Using SevenNet with SevenNet-l3i5, I calculated the formation energy, mean nearest-neighbour distance and Debye temperature of 13 crystals that contain mercury, as listed below.

```
crystal       structure  formation energy (eV/atom)  mean nearest-neighbour distance (Å)  elastic Debye temperature (K)
MgZn2Cd2HgO6         Cm                      -1.251                                2.076                            272
Mg2Hg3O5           Imm2                      -1.119                                2.083                            216
GaCuHg2S4          Aem2                      -0.349                                2.381                            211
ZnCdHg2S4          Amm2                      -0.414                                2.473                            189
ZnHgSe2            P3m1                      -0.423                                2.557                            174
Cd2Hg2SeS3           Cm                      -0.396                                2.603                            171
Zn2Hg2TeSe2S        R3m                      -0.375                                2.536                            171
Mg2Hg3Se5          Imm2                      -0.598                                2.645                            166
MgHg3Se2S2          R3m                      -0.450                                2.614                            166
CdHg4S5            Imm2                      -0.240                                2.589                            164
ZnCd2HgTe4         P3m1                      -0.380                                2.805                            149
Hg5Te4S             R3m                      -0.143                                2.794                            129
Hg6Sb3As           R-3m                       0.174                                2.882                             69
```

The mean nearest-neighbour distance and the Debye temperature tended to move in opposite directions: where the mean nearest-neighbour distance was larger, the Debye temperature was mostly lower. One exception was Mg2Hg3Se5: its mean nearest-neighbour distance was larger than that of CdHg4S5 (2.645 Å against 2.589 Å), yet its Debye temperature was higher (166 K against 164 K). The lowest Debye temperature belonged to Hg6Sb3As (69 K) and the highest Debye temperature to MgZn2Cd2HgO6 (272 K). Averaged over the 4 crystals that contain magnesium, the Debye temperature was 205 K. For the others the mean was 159 K.